In this experiment 9 crystals that contain niobium were calculated with SevenNet-l3i5 in SevenNet, and their density and volume per atom are set out below. Unlike the other quantities, the mean atomic mass requires no calculation beyond the formula.

```
crystal	structure	density (g/cm³)	volume per atom (Å³)	mean atomic mass (u)
Li2NbNi3O8	P6_3mc	4.715	10.336	29
Na2TaNbO6	P4/mmm	5.411	12.761	42
NbWSi3C5	P3m1	6.006	11.640	42
NbInO4	Pban	6.223	12.085	45
Ba2NbRuO6	Fm-3m	6.746	13.898	56
HfTiNb2O8	Pmm2	6.825	10.951	45
HfNbAlC	P-3m1	8.142	15.826	78
NbFe2	P6_3/mmc	8.682	13.044	68
NbCoNiIr	Pmmm	12.523	13.351	101
```

The mean atomic mass and the volume per atom broadly go together: crystals whose mean atomic mass is higher mostly have a larger volume per atom. A departure from this is found for HfTiNb2O8 and Na2TaNbO6. Although the mean atomic mass of HfTiNb2O8 is higher (45 u versus 42 u), its volume per atom is smaller (10.951 Å³ versus 12.761 Å³). Of the crystals in the table, HfNbAlC has the largest volume per atom, at 15.826 Å³, and Li2NbNi3O8 the smallest, at 10.336 Å³.